Using VASP with PBEsol, the mean nearest-neighbour distance, heat capacity at 300 K and density were calculated for 9 crystals of two elements, and the table below gives the values.

```
crystal	mean nearest-neighbour distance (Å)	isobaric heat capacity at 300 K (J/(K·mol of atoms))	density (g/cm³)
Be5Pd (F-43m)	2.22	17.5	4.773
SnO2 (rutile)	2.07	18.9	6.830
Ti2O3 (R-3c)	2.00	19.7	4.679
HfN (rock salt)	2.25	20.0	14.124
LuN (rock salt)	2.35	20.9	12.102
NbAs (WC type)	2.62	23.2	8.066
Al3Rh (P-6m2)	2.61	23.4	5.043
VW (CsCl type)	2.64	23.6	13.743
ZnTe (wurtzite)	2.63	24.2	5.732
```

Among these crystals, the highest heat capacity at 300 K belongs to ZnTe (24.2 J/(K·mol of atoms)) and the lowest heat capacity at 300 K to Be5Pd (17.5 J/(K·mol of atoms)). Where the heat capacity at 300 K is higher, the mean nearest-neighbour distance is mostly larger too. Compared with Be5Pd, Ti2O3 has the higher heat capacity at 300 K (19.7 J/(K·mol of atoms) against 17.5 J/(K·mol of atoms)). Even so, its mean nearest-neighbour distance is smaller: 2.00 Å against 2.22 Å.